### Computed band gaps of crystals of space group C2/m

For 14 crystals of space group C2/m, the band gaps were calculated with r2SCAN, using the unnamed plane-wave code, and are given in the following table. Unlike the other columns, the mean atomic mass is obtained from the formula and not from calculation.

```
crystal   band gap (eV)  mean atomic mass (u)
N                   3.9                 14.01
CaC2                2.6                 21.37
TiO2                3.2                 26.62
Ca3V2O8             3.9                 26.93
AlCl3               5.9                 33.33
NbCl5               2.5                 45.03
K2WO4               5.2                 46.58
CrBr2               0.9                 70.60
Hf2N2O              2.4                 80.20
RbAg3Se2            0.4                 94.50
TaBr5               2.3                 96.75
BiBr3               3.2                112.17
PbS                 2.1                119.63
TaSb2               0.0                141.49
```

Crystals with a larger band gap tend to have a lower mean atomic mass. Of K2WO4 and CaC2, it is K2WO4 that has the larger band gap (5.2 eV, against 2.6 eV for CaC2). Its mean atomic mass, however, is higher: 46.58 u against 21.37 u. Another case of this kind concerns BiBr3 and CrBr2. Although the band gap of BiBr3 (3.2 eV) is larger than that of CrBr2 (0.9 eV), the mean atomic mass of BiBr3, 112.17 u, is higher than the 70.60 u found for CrBr2. The largest band gap in the table belongs to AlCl3, with 5.9 eV, and the smallest to TaSb2, with 0.0 eV.